Longitudinal speed of sound and elastic constant C12 in a set of crystals of space group P6_3mc

Listed below are 11 crystals of space group P6_3mc together with their longitudinal speed of sound and elastic constant C12, as obtained from calculations with PET-OMat-S in UPET 0.3.1. The mean atomic mass is obtained from the formula of each compound and is therefore not an outcome of the calculations. The results say nothing about whether every crystal listed can be produced. Some of them are known only from calculations.

| crystal | mean atomic mass (u) | longitudinal speed of sound (km/s) | C12 (GPa) |
|---|---|---|---|
| AlGaInP3 | 51 | 5.8 | 47.0 |
| Na6ZnSe3S | 43 | 3.8 | 23.2 |
| ZrSiC2 | 36 | 7.1 | 98.9 |
| Si2PbC3 | 50 | 6.8 | 76.3 |
| ScGa2N3 | 38 | 7.0 | 99.7 |
| TiRuWC | 86 | 5.9 | 137.9 |
| Si2GeC3 | 27 | 10.0 | 98.3 |
| CdCu2O3 | 48 | 4.6 | 97.8 |
| SiGe | 50 | 6.2 | 42.2 |
| Si3GeC2 | 30 | 7.5 | 86.2 |
| TiGeC2 | 36 | 7.3 | 104.4 |

Crystals with a higher longitudinal speed of sound tend to have a lower mean atomic mass, although the relation is not strict. A counterexample is provided by TiRuWC and Na6ZnSe3S. The former has the higher longitudinal speed of sound, 5.9 km/s as opposed to 3.8 km/s, but the higher mean atomic mass, 86 u as opposed to 43 u. Among the entries, Si2GeC3 has the highest longitudinal speed of sound, at 10.0 km/s, and Na6ZnSe3S has the lowest longitudinal speed of sound, at 3.8 km/s.